### Calculated mean nearest-neighbour distance, density and formation energy of crystals of space group Amm2

The table below lists the calculated mean nearest-neighbour distance, density and formation energy of 13 crystals of space group Amm2, obtained with PBE in VASP 6.6.1.

```
crystal     mean nearest-neighbour distance (Å)  density (g/cm³)  formation energy (eV/atom)
Ni2Ir4Ge3                                2.5087            14.61                     −0.0898
Hf3VCN3                                  2.2105            11.81                     −1.4048
CoNi3Pd2                                 2.5072             9.92                      0.0338
Zr3HfC3N                                 2.3248             8.20                     −1.1908
ZrHf2GeO8                                1.9653             8.00                     −2.9143
RuMoSi2Ge2                               2.6415             7.66                     −0.1545
CsLiTa2O6                                2.0158             7.26                     −2.5167
KZr2BiO6                                 2.1534             5.89                     −2.6275
BaSrCu2O4                                2.0733             5.37                     −1.6698
CaSnSeO2                                 2.3535             4.94                     −1.4322
Sc2Al3InN6                               2.0593             4.91                     −1.0282
Si5GeSnC                                 2.2150             3.88                      0.3928
Mg14ZrSn                                 3.1010             2.52                     −0.0294
```

Of all entries, Mg14ZrSn shows the largest mean nearest-neighbour distance (3.1010 Å), while ZrHf2GeO8 shows the smallest (1.9653 Å). Mean nearest-neighbour distance and formation energy tend to move together here, a larger mean nearest-neighbour distance mostly coming with a higher formation energy. Against the tendency, RuMoSi2Ge2 combines a larger mean nearest-neighbour distance than Si5GeSnC (2.6415 Å against 2.2150 Å) with a formation energy that is lower (−0.1545 eV/atom against 0.3928 eV/atom).